### Computed surface energy and band gap for films that contain indium

Below are calculated surface energy and band gap for 16 films that contain indium. The values come from LDA calculations run in VASP.

| crystal | crystal structure | film | surface energy (J/m²) | band gap (eV) |
|---|---|---|---|---|
| Al5In2(100) | C2/m | 4.5 Å | 0.970 | 0.000 |
| InIrBi(110) | half-Heusler | 4.6 Å | 0.942 | 0.000 |
| Al4InSbAs4(010) | Imm2 | 6.2 Å | 0.831 | 0.000 |
| Al2InBSb4(11-20) | R3m | 6.3 Å | 0.439 | 0.000 |
| InAs(110) | zinc blende | 8.5 Å | 0.629 | 0.808 |
| InCuPI(11-20) | R3m | 14.5 Å | 0.527 | 0.824 |
| GaInSb2(11-20) | P3m1 | 8.8 Å | 0.479 | 0.884 |
| InSb(10-10) | wurtzite | 3.9 Å | 0.417 | 1.107 |
| InAgAsI(11-20) | R3m | 8.6 Å | 0.387 | 1.233 |
| GaInSbAs(11-20) | R3m | 4.3 Å | 0.431 | 1.291 |
| AlGaInN3(001) | P2_1 | 4.9 Å | 2.283 | 1.292 |
| GaInBiAs(11-20) | P3m1 | 4.3 Å | 0.435 | 1.321 |
| AlIn3As4(010) | Cm | 4.2 Å | 0.584 | 1.510 |
| In3AsP2(11-20) | P3m1 | 4.2 Å | 0.606 | 1.556 |
| AlInSbP(11-20) | R3m | 4.2 Å | 0.469 | 1.634 |
| In2Si2O7(110) | C2/m | 5.1 Å | 1.176 | 2.151 |

The highest surface energy belongs to AlGaInN3(001) and the lowest surface energy to InAgAsI(11-20). Sorting by band gap leaves the surface energy without a recognizable pattern. For GaInSbAs(11-20) and AlGaInN3(001) the band gap nearly matches (1.291 eV, 1.292 eV), while the surface energy clearly does not (0.431 J/m², 2.283 J/m²).